Single layers and their calculated minimum direct gap and electron affinity

We consider 11 single layers. Their minimum direct gap and electron affinity, given in the table, are results of PBE+D3 calculations carried out in SIESTA.

```
crystal	minimum direct gap (eV)	electron affinity (eV)
ZnGa2Se4	0.7	4.20
InAgI4	0.9	4.87
Bi2Sb2Te3Se3	1.1	4.57
Sb2S3	1.1	5.12
Bi2Te2Se	1.3	4.47
MgCdI4	2.6	3.75
MgCdBr4	3.7	3.45
MgH2O2	4.0	0.55
MgCdCl4	4.4	3.54
MgBr2	5.1	2.08
MgCl2	6.3	2.01
```

The minimum direct gap ranges from 0.7 eV for ZnGa2Se4 to 6.3 eV for MgCl2. On the whole, crystals with a larger minimum direct gap have a smaller electron affinity.

Consider, as a counterexample, Sb2S3 and ZnGa2Se4. The minimum direct gap is 1.1 eV for Sb2S3 and 0.7 eV for ZnGa2Se4, whereas the electron affinity is 5.12 eV and 4.20 eV, so the electron affinity of Sb2S3 is larger despite its larger minimum direct gap. A further exception should be recorded. Of MgBr2 and MgH2O2, it is MgBr2 that has the larger minimum direct gap (5.1 eV, compared with 4.0 eV for MgH2O2). Nevertheless, its electron affinity is larger, with 2.08 eV for MgBr2 and 0.55 eV for MgH2O2.